Computed mean nearest-neighbour distance and surface energy for a set of films that contain strontium

The following table contains calculated mean nearest-neighbour distance and surface energy for 14 films that contain strontium. All calculations used MACE-MPA-0 and were run in MACE 0.3.16.

| crystal | crystal structure | film | mean nearest-neighbour distance (Å) | surface energy (J/m²) |
|---|---|---|---|---|
| Sr2Ag2PbAs(11-20) | P-6m2 | 7.1 Å | 2.884 | 0.61 |
| SrAl2Si2(11-20) | P-3m1 | 8.4 Å | 2.623 | 0.87 |
| SrClF(100) | P4/nmm | 10.4 Å | 2.631 | 0.42 |
| SrHfCO(11-20) | R3m | 3.4 Å | 2.130 | 0.94 |
| Sr2VO4(001) | I4/mmm | 19.1 Å | 2.124 | 0.57 |
| SrZrO3(001) | Pnma | 8.7 Å | 2.146 | 1.08 |
| SrAl4(100) | I4/mmm | 8.9 Å | 2.799 | 0.85 |
| SrI2(100) | Pnma | 6.3 Å | 3.334 | 0.05 |
| SrPdAs(11-20) | P6_3/mmc | 6.4 Å | 2.698 | 0.89 |
| Sr2AlO4(001) | I4/mmm | 6.2 Å | 2.121 | 0.59 |
| SrBiBrO2(100) | Cmcm | 8.8 Å | 2.454 | 0.91 |
| SrCaTi2O6(100) | I-42m | 10.8 Å | 1.994 | 0.84 |
| Sr2MnO4(001) | I4/mmm | 12.5 Å | 2.124 | 0.48 |
| Sr2Au2AsP(11-20) | P-6m2 | 8.8 Å | 2.719 | 0.76 |

SrI2(100) shows the largest mean nearest-neighbour distance of all entries, 3.334 Å. At the other end of the range lies SrCaTi2O6(100), with 1.994 Å. Within this set, the surface energy shows no systematic dependence on the mean nearest-neighbour distance. Although the mean nearest-neighbour distance is nearly identical for SrZrO3(001) (2.146 Å) and Sr2MnO4(001) (2.124 Å), their surface energies differ markedly, at 1.08 J/m² and 0.48 J/m².